SIESTA was used with LDA to calculate the densities of states near the Fermi level of 15 crystals that contain cobalt. The table gives the results. The column of mean atomic mass is not output of the calculations. It is taken from the formula.

| crystal | structure | DOS within 0.2 eV of the Fermi level (states/eV per atom) | mean atomic mass (u) |
|---|---|---|---|
| TaCo2 | cubic Laves | 1.491 | 99.61 |
| SrCo2Ge2 | I4/mmm | 0.469 | 70.15 |
| CoNiIrSi6 | Imm2 | 0.260 | 53.15 |
| CoNi2Sn6 | I4/mmm | 0.401 | 98.73 |
| CoBi2Te4 | R-3m | 0.567 | 141.04 |
| V2CoPtSi4 | Pm | 0.531 | 58.53 |
| Zn3CoAu | P3m1 | 0.602 | 90.41 |
| Tl3CoAu | P3m1 | 0.411 | 173.81 |
| V2CoSe4 | C2/m | 0.740 | 68.10 |
| Al5Co2 | C2/m | 0.410 | 36.11 |
| AlCo | NiAs type | 0.925 | 42.96 |
| TiCo2 | cubic Laves | 1.305 | 55.24 |
| V4CoNiPt2 | Pm | 1.308 | 88.94 |
| NbCoB | P-62m | 0.915 | 54.22 |
| Al3CoAu | P3m1 | 0.228 | 67.37 |

The density of states near the Fermi level and the mean atomic mass are not clearly related here.